## Mean nearest-neighbour distance and surface energy of films with (311) faces

The table below lists the mean nearest-neighbour distance and surface energy of 11 films with (311) faces, all calculated with PET-MAD-S 1.6 in UPET 0.3.1.

```
crystal	crystal structure	film	mean nearest-neighbour distance (Å)	surface energy (J/m²)
Mg(311)	fcc	8.1 Å	3.092	0.826
Ag(311)	fcc	7.3 Å	2.830	1.105
Ta(311)	bcc	4.5 Å	2.596	2.943
Rh(311)	fcc	6.8 Å	2.586	2.604
AuGe2(311)	fluorite	5.6 Å	2.549	0.683
Cu3Pt(311)	Cu3Au type	6.6 Å	2.511	2.010
Cu(311)	fcc	7.5 Å	2.455	1.862
Al2Ru(311)	antifluorite	12.2 Å	2.443	1.803
Al2Pd(311)	antifluorite	3.6 Å	2.417	1.651
Ru(311)	fcc	4.6 Å	2.357	2.955
SrF2(311)	fluorite	5.3 Å	2.308	1.084
```

The surface energy and the mean nearest-neighbour distance do not appear to be connected in any evident way here. The surface energy spans from 0.683 J/m² for AuGe2(311) up to 2.955 J/m² for Ru(311).